Calculated shear modulus and transverse speed of sound of crystals of space group Pm that contain antimony

Calculated values of the shear modulus and transverse speed of sound are reported for 13 crystals of space group Pm that contain antimony. UPET was used throughout, with PET-OMAD-S as the method. Unlike the other columns, the mean atomic mass is determined by the composition alone and was not calculated. The synthesizability of these crystals cannot be inferred from calculations of this kind, and a number of them exist only on paper.

| crystal | shear modulus (GPa) | mean atomic mass (u) | transverse speed of sound (km/s) |
|---|---|---|---|
| B12BiSb2As3P6 | 99.04 | 41 | 4.42 |
| Al3GaSbAs2P | 33.88 | 57 | 2.91 |
| GaIn3SbN3 | 27.31 | 72 | 2.07 |
| Li2YSbTeSe3 | 20.88 | 74 | 2.01 |
| AlGa3Sb3P | 28.47 | 79 | 2.39 |
| Al3GaSb4 | 26.46 | 80 | 2.41 |
| TaNbSbPS2 | 51.36 | 82 | 2.66 |
| Al2GaInSb3As | 24.41 | 85 | 2.22 |
| Al2In2Sb3As | 22.10 | 90 | 2.10 |
| Al2GaInSb4 | 26.53 | 91 | 2.31 |
| AlIn5Sb4N2 | 20.51 | 93 | 1.85 |
| AlGa4In3Sb8 | 21.95 | 102 | 2.00 |
| Al2Ga3In5Sb10 | 22.83 | 103 | 2.06 |

The highest shear modulus in the table is found for B12BiSb2As3P6 (99.04 GPa), and the lowest for AlIn5Sb4N2 (20.51 GPa). A higher shear modulus is generally accompanied by a higher transverse speed of sound, although the trend is not strict.

Contrary to this tendency, GaIn3SbN3 has a higher shear modulus than Al3GaSb4 (27.31 GPa against 26.46 GPa), while its transverse speed of sound is lower (2.07 km/s against 2.41 km/s). Averaged over the 4 crystals that contain phosphorus, the shear modulus is 53.19 GPa. For the rest of the table, the average is 23.66 GPa.